Calculations with r2SCAN in the unnamed plane-wave code give the minimum direct gap, mean nearest-neighbour distance, surface energy and electron affinity for each of the 15 films with (100) faces in the table.

```
crystal,crystal structure,film,minimum direct gap (eV),mean nearest-neighbour distance (Å),surface energy (J/m²),electron affinity (eV)
SiGeO4(100),P2_1,4.3 Å,5.27,1.64,0.564,3.54
HfO2(100),P4_2/nmc,7.2 Å,4.41,2.01,1.230,1.79
CdSO4(100),Pmn2_1,6.5 Å,4.01,1.60,0.473,4.28
Li2ScInO4(100),I-4m2,10.6 Å,3.52,2.11,0.961,2.30
NbAlO4(100),P2_1,14.6 Å,3.05,1.87,1.300,4.76
TiO2(100),P2_1/c,14.1 Å,2.71,1.88,1.326,5.22
Y2ScInN4(100),I-4m2,7.2 Å,1.52,2.29,1.093,2.24
GaAlAs2(100),Pmn2_1,8.1 Å,1.47,2.43,0.781,4.03
Ag3AsS4(100),Pmn2_1,11.6 Å,1.41,2.30,0.319,4.49
BeCdSn2P4(100),I-4,11.3 Å,1.11,2.32,0.838,3.96
AlGa2As3(100),Imm2,6.0 Å,1.05,2.44,0.815,4.82
Ca2PtO4(100),Pbam,14.3 Å,0.89,2.10,2.023,3.59
CuSbS2(100),Pnma,12.0 Å,0.58,2.34,0.482,4.79
GaIn4Bi3As2(100),I-4m2,9.2 Å,0.20,2.73,0.346,4.03
CoP2(100),P2_1/c,10.1 Å,0.15,2.17,1.323,5.18
```

As a tendency, a larger minimum direct gap goes with a smaller mean nearest-neighbour distance. A few crystals may depart from it. Compare GaAlAs2(100) with CoP2(100): the minimum direct gap is larger for GaAlAs2(100) (1.47 eV) than for CoP2(100) (0.15 eV), while the mean nearest-neighbour distance of GaAlAs2(100) (2.43 Å) is larger than that of CoP2(100) (2.17 Å). This is an exception to the tendency. The minimum direct gap ranges from 0.15 eV for CoP2(100) to 5.27 eV for SiGeO4(100). A mean minimum direct gap of 3.41 eV is found for the 7 crystals that contain oxygen, against 0.94 eV for the remaining ones.